The table gives band gaps on the k-point mesh for 8 crystals of space group Cmcm, calculated with r2SCAN in VASP 6.6.1. Structures come from an earlier relaxation with PBE+U. Gaps under 0.1 eV are given as zero. The mean atomic mass column follows directly from each formula.

| crystal | mean atomic mass (u) | gap on the k-point mesh (eV) |
|---|---|---|
| Er3Ni2O7 | 60.93 | 0.00 |
| Ho3Mn2O7 | 59.72 | 0.00 |
| SrSmNiO4 | 51.52 | 0.00 |
| GaTlNi2O5 | 52.39 | 0.00 |
| VMnNiO4 | 32.65 | 0.16 |
| VCdF5 | 36.91 | 0.79 |
| Na3MnPdO4 | 32.70 | 1.33 |
| La3VPbO8 | 61.76 | 2.78 |

VMnNiO4 and Na3MnPdO4 match in mean atomic mass (32.65 u against 32.70 u) but not in band gap on the k-point mesh (0.16 eV against 1.33 eV). The table shows no clear tendency connecting mean atomic mass with band gap on the k-point mesh.